For 8 crystals that contain magnesium, electronic permittivity, static permittivity and Debye temperature were calculated with r2SCAN, using the unnamed code. The results are tabulated below. Mean atomic mass is not a calculated result. It follows from the formula.

| crystal | structure | electronic relative permittivity | static relative permittivity | elastic Debye temperature (K) | mean atomic mass (u) |
|---|---|---|---|---|---|
| Mg3P2 | P-3m1 | 7.83 | 20.42 | 448.84 | 27.0 |
| MgGa2Te2Se2 | C2 | 6.76 | 9.60 | 215.59 | 82.4 |
| MgGa2Se4 | I-4 | 5.83 | 8.70 | 245.08 | 68.5 |
| MgCd3Se2S2 | Cmm2 | 5.36 | 8.66 | 214.94 | 72.9 |
| CaMg2Hg3O6 | C2/m | 4.51 | 8.01 | 254.49 | 65.5 |
| MgTiO3 | R-3 | 4.38 | 17.95 | 754.26 | 24.0 |
| Mg2SnO4 | spinel | 3.51 | 9.15 | 574.39 | 33.0 |
| Mg3ZnO4 | Pm-3m | 3.43 | 12.33 | 804.22 | 25.3 |

Debye temperature and mean atomic mass tend to move in opposite directions: where Debye temperature is higher, mean atomic mass is usually lower. MgGa2Te2Se2 and MgCd3Se2S2 break the pattern. Debye temperature: 215.59 K for MgGa2Te2Se2, 214.94 K for MgCd3Se2S2. Mean atomic mass: 82.4 u for MgGa2Te2Se2, 72.9 u for MgCd3Se2S2, so the mean atomic mass of MgGa2Te2Se2 is higher. Averaged over the 3 crystals that contain selenium, Debye temperature is 225.20 K. Over the remaining crystals it is 567.24 K.